## Table of formation energy and volume per atom for crystals of four elements

This page collects the calculated formation energy and volume per atom of 16 crystals of four elements, obtained with PBE in CP2K.

```
crystal      structure  formation energy (eV/atom)  volume per atom (Å³)
Ni2Pt2Si3Ge         Pm                      -0.512                14.267
AlIn5Sb3N3          Pm                       0.098                25.041
Zr2NbNiSi4          Pm                      -0.588                15.967
TiTaPb2O6         Pmm2                      -2.198                13.057
HfTa2NbN4        P-6m2                      -1.334                10.888
YZnTlC2          P-4m2                       0.868                19.689
Lu3CoPt2Bi3       Imm2                      -0.721                24.075
Ga2InSbAs2        Imm2                      -0.234                27.914
NbMo2CN2          P3m1                      -0.527                10.655
BaSr2Zr3O9       P-3m1                      -3.257                14.910
K2SnPbI6        P4/mmm                      -1.020                51.271
Ti4Mo2BN         P-3m1                      -0.446                13.625
HfTi2GeO8           Pm                      -2.740                17.437
TiNbCo9W          P4mm                      -0.125                11.683
YGaIn2O6            R3                      -2.054                12.834
SrZrSeO2        P4/mmm                      -2.543                19.431
```

At 51.271 Å³, the volume per atom of K2SnPbI6 is the largest in the table. At 10.655 Å³, that of NbMo2CN2 is the smallest. The formation energy says little about the volume per atom in this set of crystals.